Table of lattice parameter a and Fermi velocity, crystals with the rock-salt structure

This table holds calculated lattice parameter a and Fermi velocity for 7 crystals with the rock-salt structure. The calculations used r2SCAN-L as implemented in VASP 6.6.1. The column of mean atomic mass comes from the chemical formula alone.

<table>
<tr><th>crystal</th><th>a (Å)</th><th>mean atomic mass (u)</th><th>mean Fermi velocity (×10⁵ m/s)</th></tr>
<tr><td>CdO</td><td>4.741</td><td>64.2</td><td>1.995</td></tr>
<tr><td>HgS</td><td>5.566</td><td>116.3</td><td>4.799</td></tr>
<tr><td>TaO</td><td>4.489</td><td>98.5</td><td>7.752</td></tr>
<tr><td>InTe</td><td>6.261</td><td>121.2</td><td>8.557</td></tr>
<tr><td>PdTe</td><td>5.599</td><td>117.0</td><td>9.369</td></tr>
<tr><td>TaC</td><td>4.475</td><td>96.5</td><td>9.433</td></tr>
<tr><td>ZrN</td><td>4.592</td><td>52.6</td><td>9.930</td></tr>
</table>

Of all entries, InTe shows the largest lattice parameter a (6.261 Å) and TaC the smallest lattice parameter a (4.475 Å). In most cases, the lattice parameter a is larger where the mean atomic mass is higher. TaO has a higher mean atomic mass than CdO (98.5 u against 64.2 u). Its lattice parameter a is nevertheless smaller: 4.489 Å against 4.741 Å.